For 8 crystals that contain oxygen, we collect here the minimum direct gaps as calculated with optB88-vdW using CP2K. The structures used here come from a prior relaxation with LDA. The mean atomic mass in the table requires no calculation, since it follows from the formula.

```
crystal       structure  minimum direct gap (eV)  mean atomic mass (u)
ZrTi2Pb3O9         Pmm2                     2.19                    64
K2Li8TaNbO10         P1                     4.23                    26
MgSiO3              R-3                     6.65                    20
InGaZnO4            R3m                     1.36                    45
BaCaHfTiO6          I-4                     2.90                    50
NaTi2BiO6          P4mm                     2.44                    42
BaSrHfTiO6         Pmm2                     2.72                    55
SbPO5              C2/c                     3.00                    33
```

In this set the mean atomic mass and the minimum direct gap pull in opposite directions: where the mean atomic mass is higher, the minimum direct gap is mostly smaller. Not every crystal follows this pattern. Compare BaCaHfTiO6 and NaTi2BiO6, whose mean atomic mass values are 50 u and 42 u, respectively. Although the mean atomic mass of BaCaHfTiO6 is higher, its minimum direct gap (2.90 eV) is larger than that of NaTi2BiO6 (2.44 eV). The minimum direct gap spans from 1.36 eV for InGaZnO4 up to 6.65 eV for MgSiO3.